Crystals of four elements: mean nearest-neighbour distance and effective electron mass

Calculated here with r2SCAN in VASP 6.6.1: mean nearest-neighbour distance and effective electron mass of 12 crystals of four elements, one row per crystal.

```
crystal     structure  mean nearest-neighbour distance (Å)  electron mass (mₑ)
MgZnCd2Te4         Pm                               2.7356               0.124
CaCdSn6S8       P-42m                               2.7144               0.516
Al4CdAs4S         R3m                               2.4322               0.342
La2LuInO6          R3                               2.2250               0.490
Sr2ZrSnO6      P4/mmm                               2.2102               0.334
InB4Sb4P          I-4                               2.2020               0.361
Sr2ZrHfO6      P2_1/c                               2.1727               0.688
ScAlGaN3         P3m1                               2.1089               0.505
In2CoAg3O6       C2/m                               2.0144               0.410
MgAlInO4          R3m                               1.9385               0.329
CaMgGe4O10         P1                               1.8250               0.348
AlGaB2N4          R3m                               1.6633               0.414
```

Across these crystals, effective electron mass and mean nearest-neighbour distance do not follow each other in any evident way. Al4CdAs4S and CaMgGe4O10 have nearly the same effective electron mass (0.342 mₑ and 0.348 mₑ), but their mean nearest-neighbour distance differs clearly: 2.4322 Å against 1.8250 Å. Range of effective electron mass: from 0.124 mₑ for MgZnCd2Te4 up to 0.688 mₑ for Sr2ZrHfO6.